Calculations with PBE in the unnamed plane-wave code give the defect formation energy, maximum shift of a host atom and density of states near the Fermi level of the 12 nitrogen interstitials listed here.

| crystal | crystal structure | defect | defect formation energy (eV) | max. shift of a host atom (Å) | DOS within 0.4 eV of the Fermi level (states/eV per atom) |
|---|---|---|---|---|---|
| FePt3 | P4/mmm | N interstitial, cell of 33 atoms | 2.89 | 0.13 | 0.936 |
| Nb2CrB2 | P4/mbm | N interstitial, cell of 31 atoms | −0.50 | 0.21 | 0.439 |
| Al8CoCuRu2 | P4/mmm | N interstitial, cell of 25 atoms | −0.40 | 0.24 | 0.341 |
| W2B | I4/mcm | N interstitial, −2% biaxial strain in the (001) plane, cell of 25 atoms | 2.74 | 0.26 | 0.521 |
| ZrSi2 | Fddd | N interstitial, cell of 37 atoms | 0.23 | 0.28 | 0.324 |
| TaW | Cmmm | N interstitial, cell of 33 atoms | −0.92 | 0.33 | 0.620 |
| TiSi2 | Fddd | N interstitial, −3% biaxial strain in the (010) plane, cell of 37 atoms | 1.64 | 0.34 | 0.339 |
| Pt8Si5Ge3 | Pm | N interstitial, cell of 33 atoms | 2.09 | 0.37 | 0.272 |
| NbN | WC type | N interstitial, cell of 55 atoms | 6.34 | 0.63 | 0.154 |
| ZrTi3N4 | Cmmm | N interstitial, cell of 33 atoms | 3.25 | 0.65 | 0.385 |
| Al2Ga2AsN3 | Cm | N interstitial, cell of 33 atoms | 1.88 | 0.69 | 0.108 |
| MnTe | NiAs type | N interstitial, cell of 37 atoms | 1.95 | 0.84 | 0.335 |

The highest density of states near the Fermi level in the table belongs to the N interstitial in FePt3 (0.936 states/eV per atom), the lowest to the N interstitial in Al2Ga2AsN3 (0.108 states/eV per atom). There is a tendency for the density of states near the Fermi level to be lower where the maximum shift of a host atom is larger. The trend does not hold everywhere. Compared with the N interstitial in ZrSi2, the N interstitial in ZrTi3N4 has a larger maximum shift of a host atom (0.65 Å against 0.28 Å), but its density of states near the Fermi level is higher (0.385 states/eV per atom against 0.324 states/eV per atom). On average, the density of states near the Fermi level is 0.216 states/eV per atom for the 3 crystals that contain nitrogen and 0.459 states/eV per atom for the rest. The energies assume neutral defects and take the pure elements as the source and sink of the exchanged atoms.